## Computed outward shift of the neighbours, defect formation energy and maximum shift of a host atom of point defects in crystals that contain silicon

The values of outward shift of the neighbours, defect formation energy and maximum shift of a host atom in the table come from PBE calculations in VASP on 11 point defects in crystals that contain silicon.

```
crystal     crystal structure                                                      defect  mean outward shift of neighbours (Å)  defect formation energy (eV)  max. shift of a host atom (Å)
TaWSi2C4                 P3m1          C vacancy (next to 3 Ta and 1 W), cell of 31 atoms                                -0.259                           0.3                            0.3
VNiSi            half-Heusler                                Ni vacancy, cell of 23 atoms                                -0.242                           0.5                            0.6
Si5SnC6                  P3m1            C-on-Si antisite (site 4 of 5), cell of 36 atoms                                -0.217                           4.0                            0.3
Si3GeSn2N8                 C2                         Ge-on-Sn antisite, cell of 28 atoms                                -0.154                          -0.7                            0.2
SiGeSn2O8                Pmmm           Ge-on-Sn antisite (site 1 of 2), cell of 24 atoms                                -0.094                           0.0                            0.1
Co3NiSi8                 Cmmm                  Co vacancy (site 2 of 2), cell of 23 atoms                                -0.038                           2.7                            0.1
FeNiSi4                  R-3m                  Si vacancy (4-fold site), cell of 23 atoms                                 0.010                           2.1                            0.1
BaSi2                    Pnma                  Ba vacancy (9-fold site), cell of 23 atoms                                 0.025                           4.2                            0.2
W3Si5Ge                  Fmm2  Ge-on-W antisite (next to 3 Ge and 7 Si), cell of 27 atoms                                 0.056                           4.4                            0.1
SnSiO4                P-42_1m                         Sn-on-Si antisite, cell of 24 atoms                                 0.177                           3.4                            0.2
TiSiC2                   P3m1                  Ti vacancy (site 2 of 4), cell of 47 atoms                                 0.187                           7.2                            0.2
```

Crystals with a larger outward shift of the neighbours mostly have a higher defect formation energy as well. The Si vacancy in FeNiSi4 and the C-on-Si antisite in Si5SnC6 run against this tendency: the Si vacancy in FeNiSi4 has the larger outward shift of the neighbours of the two (0.010 Å against -0.217 Å), yet its defect formation energy, 2.1 eV, is lower than that of the C-on-Si antisite in Si5SnC6, 4.0 eV. The defects are neutral, and their energies refer to atoms exchanged with the pure elements.